**On the band gaps of crystals of space group Imm2 that contain phosphorus**

The table below lists the band gaps of 12 crystals of space group Imm2 that contain phosphorus, as calculated with TPSS in VASP. The crystal structures had been relaxed with PBEsol before these calculations were made. No calculation was needed for the mean atomic mass, which was derived from the formula of each crystal. It should be kept in mind that calculations of this kind did not establish that each crystal could be prepared, and some existed only in theory.

```json
[
  {"crystal": "In3BiAsP", "band gap (eV)": 0.000, "mean atomic mass (u)": 109.89},
  {"crystal": "GaIn2Sb2P", "band gap (eV)": 0.000, "mean atomic mass (u)": 95.64},
  {"crystal": "In3SbAsP", "band gap (eV)": 0.000, "mean atomic mass (u)": 95.35},
  {"crystal": "AlIn2Sb2P", "band gap (eV)": 0.231, "mean atomic mass (u)": 88.52},
  {"crystal": "GaSb2AsP2", "band gap (eV)": 0.000, "mean atomic mass (u)": 75.02},
  {"crystal": "Nb2AsP", "band gap (eV)": 0.000, "mean atomic mass (u)": 72.93},
  {"crystal": "Al3BiAsP", "band gap (eV)": 0.778, "mean atomic mass (u)": 65.97},
  {"crystal": "Al3Ga2As3P2", "band gap (eV)": 1.474, "mean atomic mass (u)": 50.71},
  {"crystal": "B3SbAsP", "band gap (eV)": 0.479, "mean atomic mass (u)": 43.35},
  {"crystal": "Al3Ga2P5", "band gap (eV)": 1.656, "mean atomic mass (u)": 37.53},
  {"crystal": "Al3AsP2", "band gap (eV)": 1.521, "mean atomic mass (u)": 36.30},
  {"crystal": "Ga2B3P5", "band gap (eV)": 0.423, "mean atomic mass (u)": 32.67}
]
```

The 5 crystals that contain aluminium had a mean band gap of 1.132 eV, compared with 0.129 eV for the others. Crystals with a higher mean atomic mass tended to have a smaller band gap. This tendency did not hold for Al3Ga2As3P2 and Ga2B3P5. Although Al3Ga2As3P2 had the higher mean atomic mass (50.71 u against 32.67 u), its band gap of 1.474 eV was larger than the 0.423 eV of Ga2B3P5.